## Calculated mean nearest-neighbour distance and layer spacing for sheets that contain antimony

This table covers 12 sheets that contain antimony. It shows mean nearest-neighbour distance and layer spacing. Each value is a SevenNet-0+D3(BJ) result from SevenNet 0.13.0.

| crystal | form | mean nearest-neighbour distance (Å) | layer spacing (Å) |
|---|---|---|---|
| SbAsTeSe2 | turned 180°, Se over Se | 2.78 | 10.39 |
| BiSbSe3 | 3 layers | 2.86 | 9.43 |
| BiSbTe3 | 2 layers | 3.05 | 10.13 |
| Sb2Se3 | 4 layers | 2.71 | 5.91 |
| Ga2BiSbTe6 | 2 layers | 2.74 | 10.69 |
| Bi2Sb2Te5Se | 2 layers | 3.02 | 10.08 |
| InSb3Te5Se | 2 layers | 2.96 | 9.86 |
| InBi2SbTe4S2 | 2 layers | 2.87 | 9.77 |
| Sb4Te2Se3S | 2 layers | 2.86 | 9.72 |
| NaSbTeSe | 2 layers | 2.78 | 12.44 |
| BiSb3Te3S3 | 2 layers | 2.82 | 9.67 |
| BiSbTeSe2 | 3 layers | 2.90 | 9.61 |

At the top of the range is BiSbTe3, with the largest mean nearest-neighbour distance: 3.05 Å. At the bottom is Sb2Se3, with 2.71 Å. Compare mean nearest-neighbour distance with layer spacing. No clear pattern emerges in this table.